## Crystals of space group Cm: calculated effective electron mass and band gap

For 7 crystals of space group Cm, the table shows the effective electron mass and band gap. These were obtained from PBE calculations in VASP. Unlike the other columns, the mean atomic mass comes from the formula alone.

\begin{tabular}{lrrr}
\hline
crystal & mean atomic mass (u) & electron mass (mₑ) & band gap (eV) \\
\hline
Bi2Sb2Te5Se & 137.85 & 0.124 & 0.43 \\
Ag4GeCS6 & 59.04 & 0.523 & 0.64 \\
Y2GaBN4 & 39.30 & 0.354 & 0.56 \\
Al3BiO6 & 38.59 & 1.221 & 1.50 \\
HfSi4C5 & 35.09 & 0.593 & 1.34 \\
Y2Al3GaN6 & 34.38 & 0.262 & 1.98 \\
Al5GaN6 & 24.06 & 0.281 & 3.57 \\
\hline
\end{tabular}

Most crystals with a higher mean atomic mass have a smaller band gap. The rule is not strict. Ag4GeCS6 and Y2GaBN4 go against this tendency. The mean atomic mass of Ag4GeCS6 is higher, 59.04 u against 39.30 u. Yet its band gap is larger, 0.64 eV against 0.56 eV. Among the crystals, 3 contain aluminium. Their mean band gap is 2.35 eV, against 0.74 eV for the rest.